This table covers 11 films that contain indium. The mean nearest-neighbour distance and band gap shown for each were calculated with PBEsol, with VASP as the code.

| crystal | crystal structure | film | mean nearest-neighbour distance (Å) | band gap (eV) |
|---|---|---|---|---|
| AlIn2(0001) | – | 7 Å, In at the surface | 2.824 | 0.000 |
| In4AuPdSn4(010) | – | 12 Å, In at the surface | 2.783 | 0.000 |
| AlIn3Pt2(010) | Cmmm | 6.3 Å | 2.605 | 0.000 |
| MgZrInRu(110) | P4mm | 4.6 Å | 2.677 | 0.000 |
| InP(001) | rock salt | 8.2 Å | 2.692 | 0.000 |
| MgIn(110) | P4/mmm | 18.3 Å | 3.147 | 0.000 |
| InSb(10-10) | wurtzite | 8.0 Å | 2.791 | 0.661 |
| Al2Ga5In3N10(11-20) | – | 8 Å, Al at the surface | 1.914 | 1.003 |
| AlIn2Sb2As(11-20) | P3m1 | 4.4 Å | 2.620 | 1.335 |
| ScAl3In2N6(10-10) | P31m | 14.8 Å | 1.926 | 1.661 |
| TaInO4(001) | P2/c | 5.2 Å | 1.911 | 2.723 |

- The largest mean nearest-neighbour distance in the table belongs to MgIn(110) (3.147 Å), and the smallest to TaInO4(001) (1.911 Å).
- The mean nearest-neighbour distance and the band gap mostly move in opposite directions here. A crystal with a larger mean nearest-neighbour distance usually has a smaller band gap.
- For InSb(10-10) against AlIn3Pt2(010) it works the other way: the larger mean nearest-neighbour distance belongs to InSb(10-10) (2.791 Å against 2.605 Å), but the band gap of InSb(10-10) is larger (0.661 eV against 0.000 eV).
- Al2Ga5In3N10(11-20) and TaInO4(001) have nearly the same mean nearest-neighbour distance (1.914 Å and 1.911 Å), but clearly different band gaps: 1.003 eV for Al2Ga5In3N10(11-20) and 2.723 eV for TaInO4(001).